Using the unnamed code, the band gaps of 13 crystals that contain selenium were calculated with HSE06. The results are tabulated below. The mean atomic mass is not a calculated result. It follows directly from the chemical formula.

```
crystal     structure  band gap (eV)  mean atomic mass (u)
TiSe2       CdI2 type            0.0                  68.6
GeSe2           I-42d            2.5                  76.9
Li2Se    antifluorite            3.8                  31.0
CaSe        rock salt            3.0                  59.5
LiTlSe2         P-4m2            1.2                  92.3
Pb2TeSe          R-3m            1.0                 155.2
MgHgSe2         P-4m2            1.5                  95.7
MgSe            F-43m            3.6                  51.6
Sr2SeO         P4/mmm            3.1                  67.6
ZrSe2       CdI2 type            1.0                  83.1
K2Se     antifluorite            3.0                  52.4
PbSe             Cmcm            1.7                 143.1
SnSe2       CdI2 type            1.4                  92.2
```

Crystals with a larger band gap mostly have a lower mean atomic mass. Not all crystals follow this pattern. For PbSe, the band gap is 1.7 eV and thus larger than the 0.0 eV of TiSe2, while the mean atomic mass of PbSe (143.1 u) is higher than that of TiSe2 (68.6 u). The band gap is largest for Li2Se and smallest for TiSe2, with values of 3.8 eV and 0.0 eV respectively.